Formation energy and volume per atom across crystals of space group Cm

The table below lists the calculated formation energy and volume per atom of 12 crystals of space group Cm. All values were obtained with MACE-MPA-0 in MACE.

```
crystal	formation energy (eV/atom)	volume per atom (Å³)
AlIn2Sb2As	-0.18	31.71
W2MoSi4Ge2	-0.26	14.06
Al4CoPd4	-0.67	14.27
Zn4Cd2Se3S3	-0.70	23.85
Y2InBN4	-0.79	18.04
Zr2Nb3C2N3	-1.05	11.73
HfTaNb5N7	-1.10	11.21
Hf2TaN3	-1.28	11.50
ZrHfTa2Nb2N6	-1.31	11.15
Sc3AlGaN5	-1.37	10.56
Zn3Al2SnO8	-2.16	11.13
ScNb2AlO8	-3.05	13.30
```

The spread in volume per atom is bounded by Sc3AlGaN5, at 10.56 Å³, and AlIn2Sb2As, at 31.71 Å³. As a rule, though not without exceptions, the volume per atom rises with the formation energy. The tendency does not hold everywhere. For HfTaNb5N7, the formation energy is -1.10 eV/atom, above the -3.05 eV/atom of ScNb2AlO8, but the volume per atom of HfTaNb5N7, 11.21 Å³, is smaller than that of ScNb2AlO8, 13.30 Å³.